### Elastic constant C13 and minimum optical phonon frequency for a set of crystals that contain lead

The table below lists the elastic constant C13 and minimum optical phonon frequency of 8 crystals that contain lead, as calculated with PET-OMat-S in UPET. It should be kept in mind that the mean atomic mass depends only on the formula and is not a computed result.

| crystal | structure | mean atomic mass (u) | C13 (GPa) | min. optical phonon at Γ (cm⁻¹) |
|---|---|---|---|---|
| MnGa2PbO6 | P-6m2 | 50 | 78 | −179.09 |
| Ti4AlPbC2 | P-6m2 | 56 | 58 | 64.70 |
| Fe2Co4GePb | P4/mmm | 78 | 141 | 84.45 |
| Mn2GaAg4Pb | R-3m | 102 | 54 | 34.25 |
| Co3Pb2 | R-3m | 118 | 41 | 38.51 |
| Ge2Pb5C3 | R3m | 122 | 15 | 12.90 |
| Pr2SnPb2 | P4/mbm | 163 | 40 | 40.36 |
| HgPb2Te3 | P-3m1 | 166 | 32 | 22.37 |

If the crystals are compared pairwise, the one with the higher elastic constant C13 mostly has the lower mean atomic mass. The trend does not hold for Fe2Co4GePb and MnGa2PbO6: although Fe2Co4GePb has the higher elastic constant C13 of the two (141 GPa against 78 GPa), its mean atomic mass of 78 u is higher than the 50 u of MnGa2PbO6. The highest elastic constant C13 in the table is found for Fe2Co4GePb, at 141 GPa, and the lowest elastic constant C13 for Ge2Pb5C3, at 15 GPa.

In the table, imaginary phonon frequencies are written as negative numbers. A negative entry therefore indicates that the structure is not stable in this form.